Results for crystals that contain nickel: Fermi velocity, net spin moment per atom and density of states near the Fermi level

The following table contains 9 crystals that contain nickel. For each, the Fermi velocity, net spin moment per atom and density of states near the Fermi level were computed with revTPSS in VASP. The crystal structures used in these calculations had previously been relaxed with PBE.

```
crystal          mean Fermi velocity (×10⁵ m/s)  net moment per atom (μB)  DOS within 0.2 eV of the Fermi level (states/eV per atom)
FeCoNi (P3m1)                               3.0                      1.67                                                      0.898
MnCoNi (P3m1)                               2.1                      1.66                                                      1.473
AlCoNi (P3m1)                               2.8                      0.51                                                      1.000
Fe2CoNi (P-6m2)                             2.4                      1.87                                                      1.132
Co2NiAg (P4mm)                              3.1                      1.02                                                      0.942
CoNiPd (P-6m2)                              2.5                      1.00                                                      1.123
FeNi (C2/m)                                 3.2                      1.68                                                      0.817
NiCu (C2/m)                                 2.5                      0.12                                                      1.058
FeCoNi (I4mm)                               2.8                      1.71                                                      1.005
```

As a rule, the crystals whose density of states near the Fermi level is higher are those whose Fermi velocity is lower. The tendency is not without exceptions. One departure from the trend concerns Co2NiAg and FeCoNi (P3m1). With a density of states near the Fermi level of 0.942 states/eV per atom, Co2NiAg lies above FeCoNi (P3m1) at 0.898 states/eV per atom, but its Fermi velocity, 3.1 ×10⁵ m/s, is higher than that of FeCoNi (P3m1), 3.0 ×10⁵ m/s. No crystal in the table exceeds the density of states near the Fermi level of MnCoNi, which is 1.473 states/eV per atom, and none falls below that of FeNi, which is 0.817 states/eV per atom.